We calculated the transverse speed of sound and volume per atom of 13 crystals of three elements with PET-OMat-S, using UPET. The results are summarized in the table.

| crystal | transverse speed of sound (km/s) | volume per atom (Å³) |
|---|---|---|
| NbV3C4 (Cmmm) | 5.4 | 9.66 |
| WMoN2 (P-6m2) | 3.2 | 10.13 |
| Ta3VB4 (Pm) | 4.2 | 10.88 |
| Hf3Ta5N8 (Pmm2) | 3.4 | 11.05 |
| Fe2Co7Pd (P3m1) | 2.4 | 11.55 |
| Al5CoRh4 (P4/m) | 3.5 | 13.15 |
| Al4CuRu (P4/mmm) | 3.4 | 16.64 |
| Si2SnC (Fmm2) | 3.6 | 18.96 |
| Hf5TiTe6 (P-62m) | 2.5 | 23.28 |
| Si5GeSn2 (Cmm2) | 3.3 | 24.24 |
| LuTlSe2 (R-3m) | 1.7 | 28.46 |
| K4CuP2 (R-3m) | 2.1 | 34.02 |
| Ag2SnTe3 (Cmc2_1) | 1.4 | 34.52 |

As a rule, the volume per atom is smaller where the transverse speed of sound is higher, though the trend is not strict. For Si2SnC and WMoN2, the relation is reversed. The transverse speed of sound of Si2SnC is higher (3.6 km/s against 3.2 km/s), but its volume per atom is larger (18.96 Å³ against 10.13 Å³). Of all entries, Ag2SnTe3 shows the lowest transverse speed of sound, 1.4 km/s, while NbV3C4 shows the highest, 5.4 km/s.